Crystals that contain oxygen: density, maximum zone-centre phonon frequency without LO shift, mean nearest-neighbour distance and band gap

For 7 crystals that contain oxygen, the table gives the density, maximum zone-centre phonon frequency without LO shift, mean nearest-neighbour distance and band gap as calculated with r2SCAN+rVV10 in the unnamed plane-wave code.

```
crystal	structure	density (g/cm³)	max. phonon at Γ, no LO shift (cm⁻¹)	mean nearest-neighbour distance (Å)	band gap (eV)
MgSiO3	R3c	4.008	863.9	1.80	6.505
PbSO4	Pmn2_1	5.792	1125.8	1.63	4.676
PbSeO3	P2_1/m	7.142	793.7	1.86	3.469
ZrTiPb2O6	Pmm2	7.918	729.3	2.03	2.687
Li2ZrWO6	P4/m	5.524	894.1	2.01	2.592
Ba2TiPbO6	Fm-3m	7.426	746.2	2.17	2.047
ZnSiGe2O5	P3m1	4.640	770.6	1.90	0.000
```

Crystals with a larger mean nearest-neighbour distance mostly have a smaller band gap. ZrTiPb2O6 and ZnSiGe2O5 run against this tendency. ZrTiPb2O6 has the larger mean nearest-neighbour distance, 2.03 Å against 1.90 Å, but its band gap, 2.687 eV, is larger than the 0.000 eV of ZnSiGe2O5. The band gap ranges from 0.000 eV for ZnSiGe2O5 to 6.505 eV for MgSiO3.